For 8 crystals of 5 elements, we calculated the band gaps with PBE in CP2K, and the results are collected in the table below. Only the mean atomic mass is derived from the formula, not from the calculations.

\begin{tabular}{lrrr}
\hline
crystal & structure & band gap (eV) & mean atomic mass (u) \\
\hline
YAl2Ga4SbN8 & I-4m2 & 0.000 & 41 \\
BaNaSrLiH6 & F-43m & 1.969 & 26 \\
HfTi2TaSi4Ge4 & C222 & 0.000 & 72 \\
KNaTaNbO6 & F-43m & 1.809 & 43 \\
BaSrPt2AsP & P-3m1 & 0.000 & 120 \\
LaNbAlPbO6 & F-43m & 0.000 & 56 \\
Zn4SiGeSn2O12 & R3 & 1.384 & 40 \\
YSc2Al2InN6 & C2 & 1.499 & 36 \\
\hline
\end{tabular}

There is a clear tendency for the mean atomic mass to be lower in crystals whose band gap is larger. Exceptions do occur. KNaTaNbO6 has a larger band gap than Zn4SiGeSn2O12 (1.809 eV against 1.384 eV), yet its mean atomic mass is higher (43 u against 40 u). With PBE, calculated band gaps usually fall below the measured values.